**Computed surface energy and work function, films that contain gold**

The table below gives calculated surface energy and work function for 19 films that contain gold, obtained with PBE as implemented in CP2K.

| crystal | crystal structure | film | surface energy (J/m²) | work function (eV) |
|---|---|---|---|---|
| AuPd(11-20) | R-3m | 8.6 Å | 1.346 | 5.04 |
| CoAuAs2(11-20) | P-3m1 | 7.7 Å | 0.658 | 4.89 |
| InAuPdPt(110) | Pmm2 | 4.8 Å | 0.906 | 4.86 |
| Al2Au(110) | antifluorite | 6.4 Å | 1.184 | 4.58 |
| Au9HgSn2(100) | C2 | 8.8 Å | 0.477 | 4.57 |
| CoAuGe2(100) | Pmn2_1 | 7.3 Å | 0.540 | 4.49 |
| ZnAuGe2(100) | Pmn2_1 | 6.0 Å | 0.324 | 4.45 |
| CuAuSnBi(11-20) | P3m1 | 8.9 Å | 0.554 | 4.44 |
| Ag3Au(11-20) | R-3m | 8.8 Å | 0.908 | 4.40 |
| Al2In2CoAu(11-20) | R-3m | 8.4 Å | 0.986 | 4.28 |
| AuPdSn2(11-20) | P-3m1 | 6.3 Å | 0.748 | 4.21 |
| AuSn4(110) | Ccce | 11.6 Å | 0.427 | 4.21 |
| Ga2InAu2(0001) | P6_3/mmc | 6.6 Å | 0.606 | 4.11 |
| AuPdSn8(010) | C222 | 11.8 Å | 0.337 | 4.07 |
| In4Au(110) | Ccce | 11.4 Å | 0.443 | 4.03 |
| SrAuSi3(100) | I4mm | 6.7 Å | 0.765 | 4.02 |
| Zr2Au(100) | I4/mmm | 5.0 Å | 1.710 | 3.67 |
| Zr4CoAu(100) | I422 | 6.7 Å | 1.700 | 3.17 |
| Li2AuP(0001) | P6_3/mmc | 3.9 Å | 0.419 | 1.56 |

The largest work function in the table belongs to AuPd(11-20) (5.04 eV), and the smallest to Li2AuP(0001) (1.56 eV). Within this table, surface energy and work function show no clear relationship. AuSn4(110) (0.427 J/m²) and Li2AuP(0001) (0.419 J/m²) are almost matched in surface energy, yet their work function differs noticeably, at 4.21 eV and 1.56 eV respectively.